### Results for crystals that contain tantalum: mean nearest-neighbour distance, maximum zone-centre phonon frequency without LO shift and minimum optical phonon frequency

Calculated values of mean nearest-neighbour distance, maximum zone-centre phonon frequency without LO shift and minimum optical phonon frequency for 14 crystals that contain tantalum are given below. All runs used PBEsol in Quantum ESPRESSO.

| crystal | mean nearest-neighbour distance (Å) | max. phonon at Γ, no LO shift (cm⁻¹) | min. optical phonon at Γ (cm⁻¹) |
|---|---|---|---|
| Na2TaNbO6 (P4/mmm) | 2.13 | 883.2 | −148.88 |
| LiTaTe2 (P6_3/mmc) | 2.81 | 340.5 | 31.87 |
| CaTa2O6 (P4_2/mnm) | 2.02 | 873.5 | 49.33 |
| NaTaO3 (Pnma) | 2.07 | 939.7 | 61.33 |
| Li2TaSe2 (P-4m2) | 2.55 | 506.3 | 67.77 |
| YTaO4 (I4_1/amd) | 1.92 | 925.5 | 83.45 |
| TaCo2Ag (P4/mmm) | 2.59 | 266.9 | 102.65 |
| TaWN (P4/nmm) | 2.17 | 609.0 | 111.38 |
| TiTa3C4 (P4/mmm) | 2.17 | 698.8 | 115.44 |
| TaCu2Ir (P4/mmm) | 2.63 | 218.6 | 122.72 |
| TaNbP2 (Pmm2) | 2.52 | 393.9 | 123.66 |
| TaRuWMo (F-43m) | 2.71 | 235.7 | 124.56 |
| ZrTiTaAl5 (P4/mmm) | 2.81 | 319.2 | 137.29 |
| TiTaC2 (R-3m) | 2.18 | 730.1 | 193.16 |

A larger mean nearest-neighbour distance tended to go with a lower maximum zone-centre phonon frequency without LO shift in this table. LiTaTe2 and TaCu2Ir were one exception. Although LiTaTe2 had the larger mean nearest-neighbour distance (2.81 Å, against 2.63 Å for TaCu2Ir), its maximum zone-centre phonon frequency without LO shift of 340.5 cm⁻¹ was higher than the 218.6 cm⁻¹ of TaCu2Ir.

The phonon table listed an imaginary mode as a negative frequency. Such a mode meant that the structure was not stable in this form.